This table collects the change in volume per atom, substitution energy and distance to the site's neighbours of 13 point defects in crystals that contain germanium. The values come from PBEsol calculations carried out in GPAW 26.7.0.

```
crystal,crystal structure,defect,change in volume (%),substitution energy (eV),mean distance to neighbours (Å)
Si2GeSn,P3m1,"Pb-doped, cell of 36 atoms",0.46,0.703,2.62
ZnGeCS,I2_12_12_1,"I-doped, cell of 32 atoms",2.98,2.149,2.70
SiGe,I2_12_12_1,"In-doped, cell of 32 atoms",1.71,0.894,2.56
ZnGeO3,R-3,"Cd-doped, cell of 40 atoms",1.90,0.957,2.13
Si2GeC,P3m1,"Sn-doped, cell of 36 atoms",0.95,1.250,2.47
Ge3Sn,R3m,"P-doped, cell of 28 atoms",-0.07,0.127,2.53
Ge4SnTe4Se,Cm,"P-doped, cell of 30 atoms",-3.07,0.612,2.68
Si3Ge5,P3m1,"Al-doped, cell of 32 atoms",0.30,0.470,2.43
Ge7C,P3m1,"Si-doped, cell of 32 atoms",-0.54,-0.321,1.91
Ge2N2O,Cmc2_1,"F-doped, cell of 30 atoms",2.99,1.365,1.96
SiGe3,P3m1,"As-doped, cell of 36 atoms",0.77,0.417,2.51
V3Ge,Pm-3n,"In-doped, cell of 32 atoms",1.62,1.989,2.74
Si3Ge5Sn3C,P3m1,"Sb-doped, cell of 36 atoms",1.65,0.857,2.67
```

Where the change in volume per atom is larger, the substitution energy is mostly higher too. Cd-doped ZnGeO3 and In-doped V3Ge depart from this. Cd-doped ZnGeO3 has the larger change in volume per atom (1.90 % against 1.62 %), yet its substitution energy is lower (0.957 eV against 1.989 eV).

The same holds for In-doped SiGe relative to Sn-doped Si2GeC. At 1.71 %, its change in volume per atom is larger than the 0.95 % of Sn-doped Si2GeC, yet its substitution energy, 0.894 eV, is lower than the 1.250 eV of Sn-doped Si2GeC. In-doped V3Ge and Sb-doped Si3Ge5Sn3C are close in change in volume per atom, at 1.62 % and 1.65 %, yet well apart in substitution energy, at 1.989 eV and 0.857 eV. The highest substitution energy in the table belongs to I-doped ZnGeCS (2.149 eV), the lowest to Si-doped Ge7C (−0.321 eV). The energies refer to neutral defects, with the pure elements as the source and sink of atoms.